Crystals that contain cadmium: calculated volume per atom and band gap

The table lists the volume per atom and band gap of 14 crystals that contain cadmium, calculated with r2SCAN in GPAW 26.7.0. The mean atomic mass column is derived from the formula, not from the calculations.

| crystal | volume per atom (Å³) | band gap (eV) | mean atomic mass (u) |
|---|---|---|---|
| Zr5CdPb3 (P6_3/mcm) | 22.64 | 0.00 | 132.2 |
| LaY2Cd3 (P-3m1) | 27.57 | 0.00 | 109.0 |
| ZnCd2Te2Se (P3m1) | 30.62 | 0.86 | 104.1 |
| SrCd (CsCl type) | 32.84 | 0.00 | 100.0 |
| ZnCd5Se5S (Cm) | 27.06 | 1.14 | 87.9 |
| ScInCdSe4 (P222) | 29.48 | 1.55 | 84.0 |
| Ba2CdN2 (I4/mmm) | 24.24 | 0.56 | 83.0 |
| ZnCdGe2As4 (I-4) | 23.83 | 0.33 | 77.8 |
| CdO (CsCl type) | 12.05 | 0.00 | 64.2 |
| RbCdF3 (cubic perovskite) | 17.23 | 3.87 | 51.0 |
| ZrCdO3 (cubic perovskite) | 13.69 | 0.00 | 50.3 |
| CdSnB4 (Pmmm) | 11.60 | 0.00 | 45.7 |
| CdHF (half-Heusler) | 12.37 | 2.72 | 44.1 |
| K3Mg2CdF9 (P-3m1) | 13.88 | 6.27 | 30.0 |

The values of volume per atom span from 32.84 Å³ for SrCd down to 11.60 Å³ for CdSnB4. In general, the volume per atom is larger where the mean atomic mass is higher. Compared with ScInCdSe4, Zr5CdPb3 goes against the tendency. Its mean atomic mass is higher (132.2 u against 84.0 u), but its volume per atom is smaller (22.64 Å³ against 29.48 Å³). The tendency likewise fails for CdO and K3Mg2CdF9. With 64.2 u, CdO exceeds K3Mg2CdF9 (30.0 u) in mean atomic mass, yet the volume per atom of CdO (12.05 Å³) is smaller than that of K3Mg2CdF9 (13.88 Å³).